**Calculated density, formation energy and bulk modulus for crystals of space group Imm2**

The data cover 19 crystals of space group Imm2. For each one the table gives the density, formation energy and bulk modulus. We calculated them with PET-OMAD-S, using UPET.

| crystal | density (g/cm³) | formation energy (eV/atom) | bulk modulus (GPa) |
|---|---|---|---|
| B5P3N2 | 3.2 | -0.44 | 212 |
| Sc3GaInN5 | 5.8 | -1.22 | 198 |
| ZrHfW2Mo2 | 12.9 | -0.15 | 197 |
| Pd3PtSiGe3 | 10.4 | -0.48 | 147 |
| TaNbSb2 | 10.4 | -0.13 | 140 |
| TiTa2Al8Mo | 6.4 | -0.27 | 128 |
| Al2InAsN2 | 4.9 | -0.58 | 120 |
| Zn3SeS2 | 4.6 | -0.77 | 71 |
| SiGe2 | 4.4 | 0.01 | 71 |
| Al7GaAs6P2 | 3.6 | -0.44 | 70 |
| TiSnAs2Te2 | 6.9 | -0.31 | 59 |
| AlGa2SbAs2 | 4.9 | -0.24 | 58 |
| Cd2HgSeS2 | 6.1 | -0.47 | 56 |
| ZnCd4Se3S2 | 5.3 | -0.61 | 56 |
| BeCd4Te3Se2 | 5.7 | -0.42 | 47 |
| Cd4HgTe3Se2 | 6.2 | -0.39 | 44 |
| NbAg3Se4 | 5.9 | -0.23 | 21 |
| NbSbAs2I2 | 5.7 | -0.18 | 16 |
| Rb2TiBr2Cl4 | 3.4 | -1.79 | 13 |

- The density does not follow the bulk modulus in any clear way in these data.
- Mean bulk modulus: 177 GPa for the 3 crystals that contain nitrogen, 75 GPa for the others.
- B5P3N2 has the highest bulk modulus in the table, 212 GPa. Rb2TiBr2Cl4 has the lowest bulk modulus, 13 GPa.
- Sc3GaInN5 and ZrHfW2Mo2 are close in bulk modulus, with 198 GPa and 197 GPa. Still, their values of density are far apart, 5.8 g/cm³ and 12.9 g/cm³.